## Results for crystals of space group Pmn2_1 that contain antimony: formation energy, lattice parameter a and density

This table holds calculated values of the formation energy, lattice parameter a and density for 13 crystals of space group Pmn2_1 that contain antimony, obtained with PBEsol in the unnamed code. Unlike the other values, the mean atomic mass follows from the formula and requires no calculation.

\begin{tabular}{lrrrr}
\hline
crystal & formation energy (eV/atom) & a (Å) & mean atomic mass (u) & density (g/cm³) \\
\hline
GaInSb2 & -0.085 & 4.4616 & 107.0 & 5.6 \\
In2SbAs & -0.120 & 4.4597 & 106.6 & 5.7 \\
GaAlSb2 & -0.110 & 4.3249 & 85.1 & 4.9 \\
Ga3In3Sb2As2P2 & -0.164 & 4.1996 & 84.1 & 5.3 \\
Al2SbAs & -0.258 & 4.1853 & 62.7 & 4.0 \\
Ga2SbAs & -0.197 & 4.1674 & 84.0 & 5.5 \\
Mn2PtRuSb2 & 0.028 & 3.8623 & 108.3 & 10.6 \\
Cu2BiSbS4 & -0.313 & 3.8184 & 73.3 & 5.9 \\
FeSbI & -0.081 & 3.8063 & 101.5 & 8.0 \\
PtSnSb & -0.473 & 3.7729 & 145.2 & 10.4 \\
InNiPdSb & -0.328 & 3.6439 & 100.4 & 9.4 \\
FeSbTeC & 0.713 & 3.5040 & 79.3 & 7.0 \\
NiSnSb & -0.221 & 3.4302 & 99.7 & 8.2 \\
\hline
\end{tabular}

GaInSb2 has the largest lattice parameter a in the table, 4.4616 Å, and NiSnSb has the smallest, 3.4302 Å. On the whole, the lattice parameter a falls as the density rises, with some exceptions. An exception is Mn2PtRuSb2: its density of 10.6 g/cm³ is higher than that of FeSbTeC (7.0 g/cm³), while its lattice parameter a of 3.8623 Å is larger than that of FeSbTeC (3.5040 Å). Of the crystals in the table, 4 contain gallium. Their mean lattice parameter a is 4.2884 Å, that of the others 3.8314 Å. The series Al2SbAs 4.1853 Å, Ga2SbAs 4.1674 Å, In2SbAs 4.4597 Å differs only in one element, taken from successive rows of one group, and the lattice parameter a does not follow a single direction. Not every crystal here is known to exist outside of calculations, and this kind of calculation cannot settle whether it can be made.